# Calculated density and formation energy for crystals of space group R-3c

For 12 crystals of space group R-3c I have put together the density and formation energy below. None of these numbers are measured. They come from SevenNet-0 calculations run in SevenNet 0.13.0.

| crystal | density (g/cm³) | formation energy (eV/atom) |
|---|---|---|
| Ni3C | 7.9 | 0.028 |
| NiAu2Sn3 | 10.3 | -0.173 |
| Ag3BO3 | 6.2 | -0.933 |
| NaNO3 | 2.2 | -0.996 |
| NaBiO3 | 6.6 | -1.127 |
| Cs6I4O | 3.8 | -1.509 |
| Cs6Br4O | 3.7 | -1.669 |
| CdTiO3 | 6.0 | -2.258 |
| TiZnO3 | 5.1 | -2.364 |
| CaNbO3 | 4.7 | -2.752 |
| YTiO3 | 5.2 | -3.182 |
| Lu2O3 | 9.7 | -3.694 |

The formation energy does not follow the density in any obvious way in this set. The formation energy ranges from -3.694 eV/atom for Lu2O3 up to 0.028 eV/atom for Ni3C.